Table of ionisation energy and band gap for films with (010) faces

Below are ionisation energy and band gap for 14 films with (010) faces. They come from calculations with LDA, carried out in SIESTA. Structural relaxation was done beforehand with PBE.

| crystal | crystal structure | film | ionisation energy (eV) | band gap (eV) |
|---|---|---|---|---|
| GaAlSb2(010) | Cm | 8.8 Å | 4.79 | 0.77 |
| Si2N2O(010) | Cmc2_1 | 8.3 Å | 6.83 | 2.83 |
| Al6SbAs4P(010) | Cm | 18.4 Å | 5.27 | 0.80 |
| Cd2HgTe2Se(010) | Imm2 | 4.6 Å | 5.50 | 1.69 |
| SrMgF4(010) | Cmc2_1 | 14.7 Å | 7.96 | 6.09 |
| Mg4Te3Se(010) | Cm | 4.5 Å | 6.13 | 2.98 |
| AlGaTlP3(010) | Imm2 | 4.0 Å | 5.41 | 1.35 |
| Li2AlGaO4(010) | C2/m | 7.2 Å | 6.14 | 2.53 |
| MgSiN2(010) | Pna2_1 | 6.5 Å | 5.52 | 2.68 |
| Ca4AsPI2(010) | C2/m | 4.4 Å | 3.89 | 1.80 |
| Ba2Sn(010) | Pnma | 11.4 Å | 1.55 | 0.39 |
| Ta2O5(010) | Pmmn | 13.1 Å | 5.81 | 0.93 |
| Y2O3(010) | Pbcn | 11.6 Å | 5.51 | 2.86 |
| ZrO2(010) | P2_1/c | 7.9 Å | 3.89 | 2.46 |

On the whole, the band gap rises with the ionisation energy: where the ionisation energy is higher, the band gap is mostly larger too. Compare Ta2O5(010) and ZrO2(010): ionisation energy 5.81 eV and 3.89 eV, band gap 0.93 eV and 2.46 eV. Here the crystal with the higher ionisation energy has the smaller band gap, against the trend. Of all entries, SrMgF4(010) shows the highest ionisation energy (7.96 eV) and Ba2Sn(010) the lowest (1.55 eV).